Calculated outward shift of the neighbours, defect formation energy and maximum shift of a host atom of point defects in crystals that contain arsenic

The following table gives outward shift of the neighbours, defect formation energy and maximum shift of a host atom for 10 point defects in crystals that contain arsenic. These are calculated values, obtained with MACE at the MACE-MPA-0 level.

| crystal | crystal structure | defect | mean outward shift of neighbours (Å) | defect formation energy (eV) | max. shift of a host atom (Å) |
|---|---|---|---|---|---|
| Al2GaAs2P | Imm2 | As vacancy, cell of 29 atoms | -0.35 | 3.2 | 0.4 |
| Al3Ga3SbAs5 | Cm | As vacancy (site 2 of 5), cell of 23 atoms | -0.35 | 3.0 | 0.8 |
| In4As2PN | R3m | As vacancy (site 1 of 2), cell of 31 atoms | -0.33 | 1.4 | 0.5 |
| Ga5InAs6 | Pmm2 | Ga vacancy (site 1 of 3), cell of 23 atoms | -0.22 | 2.4 | 0.2 |
| In3As2P | P3m1 | As-on-In antisite (next to 3 As and 1 P), cell of 24 atoms | -0.06 | 1.4 | 0.1 |
| Cu6AsP | P4/mmm | Cu vacancy (next to 8 Cu and 4 P), cell of 31 atoms | -0.06 | 0.1 | 0.1 |
| TaNbAsP | Imm2 | As-on-P antisite, cell of 36 atoms | 0.04 | 0.7 | 0.0 |
| Al8As5P3 | Cm | As-on-P antisite (site 2 of 3), cell of 32 atoms | 0.06 | 0.2 | 0.1 |
| KFe2As2 | I4/mmm | As-on-Fe antisite, cell of 25 atoms | 0.10 | 1.2 | 0.3 |
| Li2Mg2BiAs | Pmm2 | Mg vacancy (3-fold site), cell of 35 atoms | 0.11 | 1.1 | 0.2 |

There is a general tendency for the outward shift of the neighbours to be smaller where the defect formation energy is higher. The As-on-Fe antisite in KFe2As2 and the Cu vacancy in Cu6AsP are an exception: the defect formation energy of the As-on-Fe antisite in KFe2As2 is higher (1.2 eV against 0.1 eV), but its outward shift of the neighbours of 0.10 Å is larger than that of the Cu vacancy in Cu6AsP (-0.06 Å). The comparison of the Mg vacancy in Li2Mg2BiAs with the As-on-P antisite in Al8As5P3 also runs counter to the pattern. The defect formation energy is higher for the Mg vacancy in Li2Mg2BiAs (1.1 eV against 0.2 eV), whereas the outward shift of the neighbours of the Mg vacancy in Li2Mg2BiAs is larger (0.11 Å against 0.06 Å). Splitting the table, the 3 crystals that contain gallium give a mean defect formation energy of 2.9 eV and the others 0.9 eV.